**Computed minimum direct gap and effective electron mass of crystals of space group R3m**

For 9 crystals of space group R3m, the table reports the minimum direct gap and effective electron mass. These are calculated values: CP2K 2026.2 was used with PBEsol throughout. The geometries were not relaxed with the method used for the values here, but with PBE. The column with the mean atomic mass is derived from the formula of each crystal rather than calculated.

```json
[
  {"crystal": "AlIn4P5", "minimum direct gap (eV)": 0.69, "mean atomic mass (u)": 64.11, "electron mass (mₑ)": 0.061},
  {"crystal": "YSc2InN4", "minimum direct gap (eV)": 1.49, "mean atomic mass (u)": 43.71, "electron mass (mₑ)": 0.401},
  {"crystal": "Zn4CdSeS4", "minimum direct gap (eV)": 0.49, "mean atomic mass (u)": 58.11, "electron mass (mₑ)": 0.113},
  {"crystal": "YSc2In2N5", "minimum direct gap (eV)": 1.08, "mean atomic mass (u)": 47.85, "electron mass (mₑ)": 0.347},
  {"crystal": "Al6GaP7", "minimum direct gap (eV)": 1.99, "mean atomic mass (u)": 32.03, "electron mass (mₑ)": 0.329},
  {"crystal": "Si7GeC8", "minimum direct gap (eV)": 2.70, "mean atomic mass (u)": 22.83, "electron mass (mₑ)": 0.440},
  {"crystal": "YSc2GaN4", "minimum direct gap (eV)": 1.41, "mean atomic mass (u)": 38.07, "electron mass (mₑ)": 0.320},
  {"crystal": "Al6GaAs7", "minimum direct gap (eV)": 1.07, "mean atomic mass (u)": 54.00, "electron mass (mₑ)": 0.087},
  {"crystal": "Al6GaSb7", "minimum direct gap (eV)": 0.53, "mean atomic mass (u)": 77.42, "electron mass (mₑ)": 0.061}
]
```

The effective electron mass decreases step by step along Al6GaP7 0.329 mₑ, Al6GaAs7 0.087 mₑ, Al6GaSb7 0.061 mₑ, where one element is exchanged for the one below it in the same group. Looking at the effective electron mass and the mean atomic mass side by side, one tends to fall as the other rises. Compare YSc2InN4 with Al6GaP7. Although YSc2InN4 has the larger effective electron mass (0.401 mₑ, against 0.329 mₑ for Al6GaP7), its mean atomic mass of 43.71 u is higher than the 32.03 u of Al6GaP7. YSc2In2N5 and YSc2GaN4 also go against the tendency. Of the two, YSc2In2N5 has the larger effective electron mass (0.347 mₑ versus 0.320 mₑ), and still its mean atomic mass is higher, with 47.85 u for YSc2In2N5 against 38.07 u for YSc2GaN4. The 4 crystals that contain aluminium have a mean effective electron mass of 0.135 mₑ, and the others one of 0.324 mₑ.